Aluminium vacancies: calculated maximum shift of a host atom, maximum gap near the Fermi level and outward shift of the neighbours

The table below lists the maximum shift of a host atom, maximum gap near the Fermi level and outward shift of the neighbours of 12 aluminium vacancies, calculated at the PBEsol level with VASP.

| crystal | crystal structure | defect | max. shift of a host atom (Å) | max. gap near the Fermi level (eV) | mean outward shift of neighbours (Å) |
|---|---|---|---|---|---|
| Al3Ga2InP6 | Cm | Al vacancy (site 3 of 3), cell of 23 atoms | 0.479 | 1.117 | -0.172 |
| Al2GaAs3 | P3m1 | Al vacancy (site 1 of 2), cell of 23 atoms | 0.251 | 0.747 | -0.194 |
| AlBiO3 | R3c | Al vacancy, cell of 39 atoms | 0.411 | 2.569 | 0.176 |
| AlN | wurtzite | Al vacancy, cell of 35 atoms | 0.212 | 3.249 | 0.189 |
| Al7GaN8 | Cm | Al vacancy (site 2 of 7), cell of 31 atoms | 0.832 | 2.716 | 0.477 |
| LiAlO2 | R-3m | Al vacancy, cell of 51 atoms | 0.123 | 6.159 | 0.119 |
| Al2Ga2AsP3 | R3m | Al vacancy (next to 3 As and 1 P), cell of 31 atoms | 0.253 | 0.837 | -0.218 |
| Al3In2P5 | R3m | Al vacancy (site 1 of 3), cell of 29 atoms | 2.158 | 0.416 | -0.637 |
| Al3BN4 | P-42m | Al vacancy (site 2 of 2), +2.4% biaxial strain in the (001) plane, cell of 31 atoms | 0.209 | 2.334 | 0.190 |
| Al2CdS4 | I-4 | Al vacancy (site 2 of 2), cell of 34 atoms | 0.088 | 2.283 | -0.010 |
| AlSb | wurtzite | Al vacancy, −0.75% biaxial strain in the (0001) plane, cell of 35 atoms | 0.404 | 0.840 | -0.320 |
| Al2O3 | R-3c | Al vacancy, cell of 39 atoms | 0.206 | 5.704 | 0.154 |

The maximum gap near the Fermi level ranges from 0.416 eV for the Al vacancy in Al3In2P5 to 6.159 eV for the Al vacancy in LiAlO2. A larger maximum gap near the Fermi level is mostly found in crystals whose outward shift of the neighbours is also larger.

Not all pairs follow the trend. For the Al vacancy in Al3BN4, the outward shift of the neighbours is larger than for the Al vacancy in LiAlO2 (0.190 Å against 0.119 Å), while the maximum gap near the Fermi level of the Al vacancy in Al3BN4 (2.334 eV) is smaller than that of the Al vacancy in LiAlO2 (6.159 eV). A further exception concerns the Al vacancy in Al2GaAs3 and the Al vacancy in AlSb: although the Al vacancy in Al2GaAs3 has the larger outward shift of the neighbours (-0.194 Å against -0.320 Å), its maximum gap near the Fermi level of 0.747 eV is smaller than the 0.840 eV found for the Al vacancy in AlSb. For the 3 crystals that contain oxygen, the mean maximum gap near the Fermi level amounts to 4.811 eV, whereas the other crystals have a mean of 1.615 eV.